# Crystals that contain iron, degree of spin polarisation near the Fermi level and net spin moment per atom

Here are 11 crystals that contain iron. Their degree of spin polarisation near the Fermi level and net spin moment per atom were calculated with PBE in FLEUR MaX-R8.1. The crystal structures used here were relaxed with PBEsol first. The mean atomic mass needs no calculation, just the formula.

| crystal | mean atomic mass (u) | degree of spin polarisation (%) | net moment per atom (μB) |
|---|---|---|---|
| MnFeNi5Pd (P4/mmm) | 63.8 | 39 | 1.23 |
| Cr3Fe3Sn2 (Amm2) | 70.1 | 14 | 0.87 |
| MnFePd6 (P4/mmm) | 93.7 | 19 | 1.09 |
| Mn2FeCu4Pt (Pmm2) | 76.9 | 24 | 1.29 |
| Fe2Pd3Pt3 (P4mm) | 127.0 | 39 | 1.07 |
| Mn2Fe5Co (Amm2) | 56.0 | 37 | 1.86 |
| FePd2Pt (F-43m) | 115.9 | 18 | 0.99 |
| Fe3Pd (Cu3Au type) | 68.5 | 68 | 2.08 |
| Fe2Co3Pt3 (P-4m2) | 109.2 | 46 | 1.48 |
| Mn2FePd3 (Pmmm) | 80.8 | 58 | 1.95 |
| FeNi2O3 (P-3m1) | 36.9 | 52 | 1.29 |

- The degree of spin polarisation near the Fermi level and the net spin moment per atom tend to move together: higher degree of spin polarisation near the Fermi level, larger net spin moment per atom.
- Fe2Pd3Pt3 breaks the pattern relative to Mn2FeCu4Pt, with a higher degree of spin polarisation near the Fermi level (39 % vs 24 %) but a smaller net spin moment per atom (1.07 μB vs 1.29 μB).
- FeNi2O3 and Mn2Fe5Co also break the trend: FeNi2O3 has the higher degree of spin polarisation near the Fermi level (52 % against 37 %), yet its net spin moment per atom is smaller (1.29 μB against 1.86 μB).
- The degree of spin polarisation near the Fermi level ranges from 14 % for Cr3Fe3Sn2 to 68 % for Fe3Pd.